The table lists 10 crystals of the NiAs type with their maximum zone-centre phonon frequency without LO shift and lattice parameter c. All values were calculated with PET-MAD-S 1.6 in UPET 0.3.1.

```
crystal  max. phonon at Γ, no LO shift (cm⁻¹)  c (Å)
AlN                                       780   4.86
NiAs                                      295   4.97
NiSb                                      257   5.10
AuSn                                      160   5.60
AlSn                                      325   5.61
RhSn                                      204   5.72
PdSe                                      167   5.80
GaSn                                      159   5.83
InSn                                      128   6.57
NbSe                                      241   7.21
```

NbSe has the largest lattice parameter c in the table, at 7.21 Å. AlN has the smallest lattice parameter c, at 4.86 Å. Compare the maximum zone-centre phonon frequency without LO shift with the lattice parameter c. In most cases the crystal whose maximum zone-centre phonon frequency without LO shift is higher has the smaller lattice parameter c. Compare NbSe and AuSn. NbSe has the higher maximum zone-centre phonon frequency without LO shift, 241 cm⁻¹ against 160 cm⁻¹. But its lattice parameter c, 7.21 Å, is larger than the 5.60 Å of AuSn. AlSn and NiSb also break the pattern. AlSn has the higher maximum zone-centre phonon frequency without LO shift, at 325 cm⁻¹ against 257 cm⁻¹. Yet its lattice parameter c is larger: 5.61 Å against 5.10 Å. Look at this series, where one element moves down a group: AlSn 5.61 Å, GaSn 5.83 Å, InSn 6.57 Å. The lattice parameter c rises at every step.